Each row of the table is one of 17 crystals that contain tin, and the columns give the shear modulus, bulk modulus and volume per atom. These numbers were not measured but calculated, with GFN1-xTB in tblite.

| crystal | structure | shear modulus (GPa) | bulk modulus (GPa) | volume per atom (Å³) |
|---|---|---|---|---|
| Si2GeSn5 | Cm | 19 | 59.2 | 29.12 |
| Ge8Sn3C | Pm | 20 | 72.5 | 22.89 |
| GeSn | Pmma | 21 | 66.3 | 28.30 |
| Si2GeSn3 | I-4m2 | 22 | 65.5 | 27.73 |
| SiGe4Sn5 | Cm | 23 | 65.0 | 27.98 |
| Si2Ge3Sn3 | Fmm2 | 25 | 69.2 | 26.59 |
| Si2Ge5Sn2Pb | C2 | 27 | 67.5 | 26.45 |
| Si4Ge6SnPb | Cm | 32 | 70.8 | 25.04 |
| Si2Ge3Sn | C222_1 | 34 | 74.8 | 24.41 |
| Si5Sn | Amm2 | 34 | 78.9 | 23.35 |
| Si4Ge5Sn | I-4 | 36 | 76.4 | 23.85 |
| Si5Sn | P2_1/m | 39 | 82.5 | 23.34 |
| Si14GeSn | P-42m | 42 | 82.7 | 22.61 |
| Si14GeSn | Amm2 | 43 | 82.0 | 22.62 |
| Si9Sn2C | P3 | 44 | 99.3 | 20.71 |
| Si3Ge5Sn2C10 | C2 | 107 | 175.8 | 12.18 |
| Si7SnC8 | F-43m | 127 | 197.6 | 11.47 |

- The bulk modulus spans a range from 59.2 GPa for Si2GeSn5 up to 197.6 GPa for Si7SnC8. These are the lowest and highest values in the table.
- As a rule, crystals with a larger volume per atom have a lower bulk modulus, though the rule does not hold in every case.
- One exception is given by Si5Sn (Amm2) and Ge8Sn3C, with values of volume per atom of 23.35 Å³ and 22.89 Å³ and values of bulk modulus of 78.9 GPa and 72.5 GPa. Here the crystal with the larger volume per atom, Si5Sn (Amm2), has the higher bulk modulus.
- It helps to compare groups. Among the 4 crystals that contain carbon, the bulk modulus averages 136.3 GPa, whereas the remaining crystals average 72.4 GPa.